So what's in the table: 16 films that contain oxygen, with surface energy, electron affinity and minimum direct gap for each, worked out using LDA in GPAW.

\begin{tabular}{lrrrrr}
\hline
crystal & crystal structure & film & surface energy (J/m²) & electron affinity (eV) & minimum direct gap (eV) \\
\hline
ZnO(100) & P4\_2/mnm & 11.1 Å & 0.81 & 4.9 & 1.010 \\
ZnCdO2(11-20) & R3m & 5.0 Å & 0.99 & 4.9 & 1.016 \\
In2O3(0001) & R-3c & 4.8 Å & 1.45 & 4.6 & 1.208 \\
SnSiO4(010) & Cmmm & 12.7 Å & 1.46 & 5.9 & 1.773 \\
SiO2(010) & Cc & 12.8 Å & 1.93 & 4.8 & 1.783 \\
InHO2(100) & Pmn2\_1 & 6.5 Å & 1.36 & 5.2 & 1.933 \\
TiSnO4(100) & I-4m2 & 5.7 Å & 0.94 & 4.5 & 2.358 \\
ZrHfO4(100) & Pmmn & 5.3 Å & 2.07 & 2.4 & 2.441 \\
Al2CO(11-20) & P-6m2 & 6.9 Å & 1.44 & 3.1 & 2.537 \\
GeO2(100) & rutile & 4.4 Å & 1.37 & 6.3 & 2.803 \\
NbAlO4(010) & Cmmm & 6.5 Å & 0.54 & 4.5 & 2.914 \\
HfO2(001) & rutile & 8.0 Å & 2.41 & 2.3 & 3.201 \\
MgO(001) & rock salt & 6.2 Å & 1.16 & 1.9 & 3.637 \\
HfTiO4(100) & I-4m2 & 3.9 Å & 0.90 & 3.8 & 4.038 \\
YClO(101) & P4/nmm & 13.2 Å & 1.37 & 2.3 & 4.370 \\
CO2(100) & P4\_12\_12 & 6.0 Å & -0.10 & 4.2 & 4.606 \\
\hline
\end{tabular}

The range of electron affinity runs from 1.9 eV for MgO(001) up to 6.3 eV for GeO2(100). Minimum direct gap and electron affinity mostly pull in opposite directions in this table. It doesn't hold for GeO2(100) compared with In2O3(0001). Its minimum direct gap is larger (2.803 eV against 1.208 eV), yet its electron affinity, at 6.3 eV, is larger than that of In2O3(0001), at 4.6 eV.